The mean nearest-neighbour distance, Poisson's ratio and Young's modulus of 11 crystals of space group Cm that contain phosphorus were calculated with PET-OMAD-S. The program was UPET. The results are in the table. The mean atomic mass was worked out from the formula. It is not a result of the calculations.

```
crystal        mean nearest-neighbour distance (Å)  Poisson's ratio  mean atomic mass (u)  Young's modulus (GPa)
GaB4P5                                        2.00             0.21                  26.8                 246.68
Al4Ga3InAs2P6                                 2.38             0.28                  48.0                  98.50
Al7InAs3P5                                    2.39             0.28                  42.7                  96.51
Al5Ga2As6P                                    2.43             0.27                  53.9                  94.35
In6AsP5                                       2.55             0.29                  76.6                  79.31
Al8AsP7                                       2.32             0.29                  31.7                  93.18
AlGa4As2P3                                    2.38             0.26                  54.9                 104.70
Ga6AsP5                                       2.36             0.26                  54.0                 110.47
Al3Ga3SbAs3P2                                 2.42             0.26                  58.2                  96.05
Al6AsP5                                       2.37             0.28                  32.6                 106.12
Al5InP6                                       2.38             0.29                  36.3                 100.39
```

- Of all the crystals, GaB4P5 has the highest Young's modulus. It is 246.68 GPa. At the other end stands In6AsP5, with 79.31 GPa.
- As a rule, the Young's modulus is lower in the crystals whose mean nearest-neighbour distance is larger. The rule is not strict.
- The trend fails for Al4Ga3InAs2P6 and Al8AsP7. Their mean nearest-neighbour distance values are 2.38 Å and 2.32 Å. Their Young's modulus values are 98.50 GPa and 93.18 GPa. The Young's modulus of Al4Ga3InAs2P6 is higher, although its mean nearest-neighbour distance is larger.
- 8 crystals in the table contain aluminium. Their mean Young's modulus is 98.72 GPa. The other crystals have a mean Young's modulus of 145.49 GPa.